This memo collects calculated volume per atom and transverse speed of sound for 19 crystals of space group P4/mmm. The calculations were run with r2SCAN in the unnamed plane-wave code.

```
crystal      volume per atom (Å³)  transverse speed of sound (km/s)
TaVC2                       10.18                               4.7
Sc3GaN4                     10.96                               5.6
ZrVC2                       11.10                               5.4
ZnCdO2                      11.57                               2.8
YAlN2                       12.08                               5.4
Mn4Co3Pt                    12.38                               3.2
Al6Co3PtRu2                 12.54                               3.7
YGaN2                       12.60                               4.3
SrCaSn2O6                   13.17                               4.1
Ba2GaSbO6                   13.28                               3.8
YInN2                       13.76                               4.0
Ta3GaRu2                    16.13                               2.4
TiNbAl2                     16.40                               3.9
VAu3                        16.85                               1.6
ZnSnPF                      18.83                               2.1
Th2AsP                      23.45                               1.9
Y2BiSb                      30.72                               2.4
RbKBr2                      33.30                               1.6
SrCaTe2                     35.21                               2.3
```

The volume per atom and the transverse speed of sound mostly move in opposite directions. A crystal with a larger volume per atom usually has a lower transverse speed of sound. Comparing SrCaSn2O6 with ZnCdO2 shows an exception. The volume per atom of SrCaSn2O6 is larger (13.17 Å³ against 11.57 Å³), while its transverse speed of sound is higher (4.1 km/s against 2.8 km/s). A further exception appears for YInN2 and Mn4Co3Pt. Although the volume per atom of YInN2 (13.76 Å³) is larger than that of Mn4Co3Pt (12.38 Å³), the transverse speed of sound of YInN2, 4.0 km/s, is higher than the 3.2 km/s found for Mn4Co3Pt. Splitting the table by whether the crystals contain nitrogen gives 4 crystals with a mean transverse speed of sound of 4.8 km/s, and a mean of 3.1 km/s for the rest.